### Table of mean nearest-neighbour distance, formation energy and phonon-limited electron mobility at 300 K for crystals that contain selenium

VASP was used with r2SCAN to calculate the mean nearest-neighbour distance, formation energy and phonon-limited electron mobility at 300 K of the 8 crystals that contain selenium tabulated below. The mobility also draws on other calculations: HSE06 bands from VASP, and GGA electron–phonon couplings from Quantum ESPRESSO. These calculations do not show whether all of these crystals can be made, and some of them exist only on paper.

\begin{tabular}{lrrrr}
\hline
crystal & structure & mean nearest-neighbour distance (Å) & formation energy (eV/atom) & electron mobility at 300 K (cm²/(V s)) \\
\hline
SrCa2Se3 & P-3m1 & 3.010 & -2.33 & 60.37 \\
Ca2TeSe & R-3m & 3.051 & -2.10 & 76.15 \\
MgSe & rock salt & 2.732 & -1.46 & 140.79 \\
MgCdSeS & Pmm2 & 2.512 & -1.16 & 296.43 \\
LiInSe2 & R-3m & 2.774 & -0.99 & 73.97 \\
BeCdSeS & Pmm2 & 2.292 & -0.83 & 351.58 \\
Ga2Se2S & Cm & 2.349 & -0.73 & 357.88 \\
AlCdAsSe & R3m & 2.482 & -0.68 & 1243.34 \\
\hline
\end{tabular}

The highest phonon-limited electron mobility at 300 K in the table belongs to AlCdAsSe (1243.34 cm²/(V s)), and the lowest to SrCa2Se3 (60.37 cm²/(V s)). Crystals with a higher formation energy generally also have a higher phonon-limited electron mobility at 300 K, although the pattern is not without exceptions. One counter-example is LiInSe2, whose formation energy of -0.99 eV/atom is higher than the -1.46 eV/atom of MgSe. Even so, its phonon-limited electron mobility at 300 K is lower, at 73.97 cm²/(V s) compared with 140.79 cm²/(V s). Splitting the table, the 3 crystals that contain cadmium average 630.45 cm²/(V s) in phonon-limited electron mobility at 300 K, and the remainder 141.83 cm²/(V s).